For 6 tellurium-doped crystals that contain sulfur, the table lists gap between filled and empty levels, distance to the site's neighbours and substitution energy as calculated at the PBEsol level in the unnamed plane-wave code.

```
crystal     crystal structure                      defect  gap between filled and empty levels (eV)  mean distance to neighbours (Å)  substitution energy (eV)
ZnS                    P6_3mc  Te-doped, cell of 32 atoms                                      1.62                           2.5295                     1.395
Mg2ZnCd2S5               Imm2  Te-doped, cell of 30 atoms                                      1.74                           2.7262                     1.184
BeCd3S4                 P-43m  Te-doped, cell of 32 atoms                                      1.37                           2.4448                     1.029
AgCSN                    Pnnm  Te-doped, cell of 32 atoms                                      1.96                           2.0315                     0.792
SnS2                    Fd-3m  Te-doped, cell of 48 atoms                                      0.73                           2.8615                     0.779
Cd4Hg2SeS5                 Cm  Te-doped, cell of 36 atoms                                      0.25                           2.7578                     0.605
```

I see a general tendency for the gap between filled and empty levels to decrease as the distance to the site's neighbours increases. Te-doped Mg2ZnCd2S5 and Te-doped BeCd3S4 go against this: Te-doped Mg2ZnCd2S5 has the larger distance to the site's neighbours of the two (2.7262 Å against 2.4448 Å), yet its gap between filled and empty levels is larger (1.74 eV against 1.37 eV). Te-doped Mg2ZnCd2S5 and Te-doped Cd4Hg2SeS5 have nearly the same distance to the site's neighbours (2.7262 Å and 2.7578 Å) but clearly different gap between filled and empty levels (1.74 eV and 0.25 eV). I find the largest value of gap between filled and empty levels for Te-doped AgCSN, 1.96 eV, and the smallest for Te-doped Cd4Hg2SeS5, 0.25 eV.